The table lists the maximum gap near the Fermi level, change in volume per atom and distance to the site's neighbours of 12 point defects in crystals that contain scandium, calculated with r2SCAN in the unnamed plane-wave code.

```json
[
  {"crystal": "Y2Sc4O9", "crystal structure": "R3", "defect": "11.1% N", "max. gap near the Fermi level (eV)": 1.956, "change in volume (%)": 0.8, "mean distance to neighbours (Å)": 2.356},
  {"crystal": "Sc2InN3", "crystal structure": "Immm", "defect": "10% Zr", "max. gap near the Fermi level (eV)": 1.483, "change in volume (%)": 0.6, "mean distance to neighbours (Å)": 2.248},
  {"crystal": "Sc2AlN3", "crystal structure": "P4/mmm", "defect": "O-doped, cell of 48 atoms", "max. gap near the Fermi level (eV)": 0.666, "change in volume (%)": -0.1, "mean distance to neighbours (Å)": 2.239},
  {"crystal": "Sc3GaN4", "crystal structure": "R-3m", "defect": "O-doped, cell of 32 atoms", "max. gap near the Fermi level (eV)": 0.954, "change in volume (%)": -0.1, "mean distance to neighbours (Å)": 2.255},
  {"crystal": "Sc2S3", "crystal structure": "Fddd", "defect": "Cd-doped, cell of 40 atoms", "max. gap near the Fermi level (eV)": 1.454, "change in volume (%)": 0.3, "mean distance to neighbours (Å)": 2.686},
  {"crystal": "ScInN2", "crystal structure": "Pmn2_1", "defect": "O-doped, cell of 32 atoms", "max. gap near the Fermi level (eV)": 1.696, "change in volume (%)": 0.7, "mean distance to neighbours (Å)": 2.171},
  {"crystal": "Y2ScInN4", "crystal structure": "I-4m2", "defect": "Ti-doped, cell of 32 atoms", "max. gap near the Fermi level (eV)": 1.148, "change in volume (%)": -1.5, "mean distance to neighbours (Å)": 2.220},
  {"crystal": "ScTaO4", "crystal structure": "Pc", "defect": "12.5% F", "max. gap near the Fermi level (eV)": 3.339, "change in volume (%)": 1.5, "mean distance to neighbours (Å)": 2.170},
  {"crystal": "YSc2In2N5", "crystal structure": "Imm2", "defect": "O-doped, cell of 30 atoms", "max. gap near the Fermi level (eV)": 1.479, "change in volume (%)": 0.1, "mean distance to neighbours (Å)": 2.357},
  {"crystal": "Y3Sc4N7", "crystal structure": "R3m", "defect": "11.1% Hf", "max. gap near the Fermi level (eV)": 0.384, "change in volume (%)": -1.3, "mean distance to neighbours (Å)": 2.254},
  {"crystal": "YScInN3", "crystal structure": "P3m1", "defect": "Ba-doped, cell of 36 atoms", "max. gap near the Fermi level (eV)": 1.325, "change in volume (%)": 2.6, "mean distance to neighbours (Å)": 2.587},
  {"crystal": "ScNbO4", "crystal structure": "P2/c", "defect": "La-doped, cell of 24 atoms", "max. gap near the Fermi level (eV)": 3.943, "change in volume (%)": 4.4, "mean distance to neighbours (Å)": 2.388}
]
```

Ranked by change in volume per atom, the crystals largely follow the same ranking in maximum gap near the Fermi level, but the match is not exact. Compare Ba-doped YScInN3 and Sc2InN3 with 10% Zr: the change in volume per atom is 2.6 % for Ba-doped YScInN3 and 0.6 % for Sc2InN3 with 10% Zr, so Ba-doped YScInN3 has the larger change in volume per atom. Its maximum gap near the Fermi level is nevertheless smaller, at 1.325 eV against 1.483 eV.